# The density, formation energy and band gap of crystals that contain calcium

For 10 crystals that contain calcium, the table gives the density, formation energy and band gap as calculated with PW91 in SIESTA 5.4.2.

```json
[
  {"crystal": "CaBi3", "structure": "Cu3Au type", "density (g/cm³)": 8.797, "formation energy (eV/atom)": -0.4239, "band gap (eV)": 0.00},
  {"crystal": "SrCaPb2O6", "structure": "P4/mmm", "density (g/cm³)": 6.640, "formation energy (eV/atom)": -1.5271, "band gap (eV)": 0.00},
  {"crystal": "CaCl2", "structure": "Pnnm", "density (g/cm³)": 2.126, "formation energy (eV/atom)": -2.6145, "band gap (eV)": 5.30},
  {"crystal": "SrCaTi2O6", "structure": "Fm-3m", "density (g/cm³)": 4.452, "formation energy (eV/atom)": -3.3882, "band gap (eV)": 1.82},
  {"crystal": "KCaI3", "structure": "P4/mbm", "density (g/cm³)": 3.416, "formation energy (eV/atom)": -1.8170, "band gap (eV)": 3.77},
  {"crystal": "CaI2", "structure": "Pnnm", "density (g/cm³)": 3.870, "formation energy (eV/atom)": -1.9128, "band gap (eV)": 3.42},
  {"crystal": "Cs2CaHgF6", "structure": "Fm-3m", "density (g/cm³)": 5.293, "formation energy (eV/atom)": -2.9891, "band gap (eV)": 3.71},
  {"crystal": "SrCaZr2O6", "structure": "P4/mmm", "density (g/cm³)": 4.704, "formation energy (eV/atom)": -3.3640, "band gap (eV)": 3.21},
  {"crystal": "CaCdAsCl", "structure": "P-6m2", "density (g/cm³)": 3.718, "formation energy (eV/atom)": -1.1725, "band gap (eV)": 0.00},
  {"crystal": "CaPt5", "structure": "P6/mmm", "density (g/cm³)": 15.146, "formation energy (eV/atom)": -0.5568, "band gap (eV)": 0.00}
]
```

The band gap and the density tend to move in opposite directions across the table. An exception is Cs2CaHgF6: its band gap is larger than that of CaCdAsCl (3.71 eV against 0.00 eV), yet its density is higher (5.293 g/cm³ against 3.718 g/cm³). No crystal in the table exceeds the density of CaPt5 (15.146 g/cm³), and none falls below that of CaCl2 (2.126 g/cm³).